# Crystals of space group C2/m that contain oxygen compared by band gaps

For 20 crystals of space group C2/m that contain oxygen, the table gives band gaps. Everything in it was computed with WC in GPAW. The crystal structures were relaxed beforehand with a different method, r2SCAN. The values for mean atomic mass follow from the formula alone and weren't calculated.

| crystal | band gap (eV) | mean atomic mass (u) |
|---|---|---|
| ZrGe3O8 | 1.92 | 36 |
| NbNO | 1.63 | 41 |
| ZrTiO4 | 2.54 | 34 |
| Mg2As2O7 | 3.48 | 28 |
| Ga2O3 | 2.17 | 37 |
| NaNiO2 | 0.00 | 28 |
| TaGaO4 | 4.15 | 52 |
| AlInO3 | 2.14 | 38 |
| ZrHfO4 | 4.05 | 56 |
| Mg2Bi2O7 | 0.64 | 53 |
| ScInO3 | 2.85 | 42 |
| LaY5Ta2O14 | 3.55 | 53 |
| TiRuBi2O6 | 0.00 | 66 |
| NbGaO4 | 3.61 | 38 |
| TaNO | 2.19 | 70 |
| Ba4NbInO8 | 2.53 | 63 |
| Ge3SnO8 | 1.27 | 39 |
| Zr2Al2O7 | 3.57 | 32 |
| ZnGe2O3 | 1.83 | 43 |
| ZnPb2O3 | 1.82 | 88 |

I don't see any clear relation between the mean atomic mass and the band gap in this table. Averaged over the 3 crystals that contain gallium, the band gap is 3.31 eV, compared with 2.12 eV for the others.